For 10 films that contain tellurium, we calculated the surface energy, mean nearest-neighbour distance, ionisation energy and band gap with PBEsol, using VASP, and collect the results in the following table.

| crystal | crystal structure | film | surface energy (J/m²) | mean nearest-neighbour distance (Å) | ionisation energy (eV) | band gap (eV) |
|---|---|---|---|---|---|---|
| GeSn2Te2Se(11-20) | P3m1 | 8.5 Å | 0.3 | 2.78 | 4.61 | 0.537 |
| PbTe(110) | rock salt | 13.7 Å | 0.4 | 3.07 | 4.73 | 0.690 |
| Sb4Te5Se(010) | C2/m | 4.2 Å | 0.3 | 2.72 | 4.84 | 1.132 |
| Sn4Pb2Te3Se3(110) | P2/m | 7.6 Å | 0.4 | 2.83 | 4.86 | 0.502 |
| CdSnTeSe(11-20) | R3m | 4.3 Å | 0.2 | 2.67 | 5.07 | 1.413 |
| ZnAlSbTe(11-20) | R3m | 4.3 Å | 0.4 | 2.59 | 5.26 | 1.743 |
| Cd2TeSe(11-20) | R3m | 11.1 Å | 0.3 | 2.65 | 5.41 | 1.145 |
| Mg4HgTe5(100) | I-4 | 5.1 Å | 0.5 | 2.71 | 5.60 | 1.921 |
| Cd3Hg3TeSe2S3(10-10) | P31m | 6.4 Å | 0.3 | 2.52 | 5.72 | 1.484 |
| Zn2TeSe(11-20) | P3m1 | 4.1 Å | 0.3 | 2.42 | 5.79 | 2.731 |

Looking down the table, one sees that the ionisation energy mostly runs opposite to the mean nearest-neighbour distance: crystals with a larger mean nearest-neighbour distance usually have a lower ionisation energy. Mg4HgTe5(100) is an exception to this trend: its mean nearest-neighbour distance is larger than that of ZnAlSbTe(11-20) (2.71 Å against 2.59 Å), yet its ionisation energy is higher (5.60 eV against 5.26 eV).